**Calculated elastic constant C11, volume per atom and density: crystals of two elements**

In UPET, we ran PET-OMAD-S+D3(BJ) calculations on 8 crystals of two elements. The table holds the resulting elastic constant C11, volume per atom and density.

```
crystal    structure  C11 (GPa)  volume per atom (Å³)  density (g/cm³)
Ag2O           Pn-3m         89                  16.9            7.597
Au2O           Pn-3m        116                  16.7           13.627
CdSe        wurtzite         73                  27.3            5.828
InN         wurtzite        209                  15.2            7.024
Sn3N4         P6_3/m        145                  16.3            5.998
SnO2        P4_2/mnm        154                  12.0            6.944
ScN        rock salt        450                  10.8            4.518
InP      zinc blende         97                  24.7            4.903
```

With 450 GPa, the elastic constant C11 of ScN is the highest in this table. The elastic constant C11 of CdSe, 73 GPa, is the lowest. Crystals with a higher elastic constant C11 tend to have a smaller volume per atom.

Not every pair fits. Take InN (elastic constant C11 209 GPa, volume per atom 15.2 Å³) and SnO2 (elastic constant C11 154 GPa, volume per atom 12.0 Å³): InN has the higher elastic constant C11, yet its volume per atom is larger. The 3 crystals that contain nitrogen have a mean elastic constant C11 of 268 GPa, the others one of 106 GPa.